Data on sheets that contain sulfur: layer spacing, band gap, energy above the bulk and mean nearest-neighbour distance

The table lists the layer spacing, band gap, energy above the bulk and mean nearest-neighbour distance of 11 sheets that contain sulfur, calculated with LDA in SIESTA.

\begin{tabular}{lrrrrr}
\hline
crystal & form & layer spacing (Å) & band gap (eV) & energy above the bulk (J/m²) & mean nearest-neighbour distance (Å) \\
\hline
Cu2WS4 & 2 layers & 4.78 & 1.5 & 0.33 & 2.244 \\
GaIn3S4 & 2 layers & 7.81 & 1.5 & 0.24 & 2.441 \\
InS & 2 layers & 7.85 & 1.4 & 0.26 & 2.515 \\
MoSeS & 2 layers & 6.17 & 0.9 & 0.32 & 2.438 \\
GaInS2 & 4 layers & 7.74 & 0.9 & 0.25 & 2.427 \\
PtS2 & 2 layers & 4.50 & 0.6 & 0.50 & 2.377 \\
Sn2SeS & 4 layers & 5.67 & 0.3 & 0.57 & 2.669 \\
MoTeS & 2 layers & 6.44 & 0.0 & 0.49 & 2.510 \\
TiS2 & 3 layers & 5.47 & 0.0 & 0.41 & 2.390 \\
WTeS & 4 layers & 6.37 & 0.0 & 0.55 & 2.514 \\
Ta2PdSeS5 & 2 layers & 5.69 & 0.0 & 0.37 & 2.397 \\
\hline
\end{tabular}

Sn2SeS has the highest energy above the bulk, 0.57 J/m², while GaIn3S4 has the lowest, 0.24 J/m². Crystals with a larger band gap mostly have a lower energy above the bulk. The tendency does not hold for Cu2WS4 and GaInS2. Although the band gap of Cu2WS4, 1.5 eV, is larger than that of GaInS2, 0.9 eV, its energy above the bulk of 0.33 J/m² is higher than the 0.25 J/m² of GaInS2. Averaged over the 3 crystals that contain indium, the energy above the bulk is 0.25 J/m². For the rest it is 0.44 J/m².